For 11 crystals that contain cadmium, we report the net spin moment per atom and formation energy as obtained from calculations with LDA, run in VASP 6.6.1.

```
crystal       structure  net moment per atom (μB)  formation energy (eV/atom)
CdFeF4           P4/mmm                     0.000                       −2.10
CdCo             P6/mmm                     0.612                        0.31
Zn4CdCoO6            R3                     0.258                       −1.44
Mg2Zn4CdCuO8         Pm                     0.058                       −1.81
LiCdCo4Au2         Pmmm                     0.750                        0.32
Sm2YZn4Cd          R-3m                     1.497                       −0.28
V4CdHgO8          F-43m                     0.529                       −2.05
Mg4CdCuO6          P2/m                     0.083                       −2.35
MgV4CdO8          F-43m                     0.141                       −2.48
CdCuF4           P4/mmm                     0.000                       −1.85
MnCdSb2S2            Pm                     0.331                       −0.25
```

Looking at the net spin moment per atom and the formation energy side by side, the two tend to increase together: a larger net spin moment per atom mostly comes with a higher formation energy. Set against CdCuF4, MgV4CdO8 breaks the pattern: with 0.141 μB its net spin moment per atom is larger than the 0.000 μB of CdCuF4, but with −2.48 eV/atom its formation energy is lower than the −1.85 eV/atom of CdCuF4. Splitting the table into the 5 crystals that contain oxygen and all others gives mean formation energies of −2.03 eV/atom and −0.64 eV/atom, respectively. Among the crystals listed, the highest formation energy belongs to LiCdCo4Au2 (0.32 eV/atom) and the lowest formation energy to MgV4CdO8 (−2.48 eV/atom).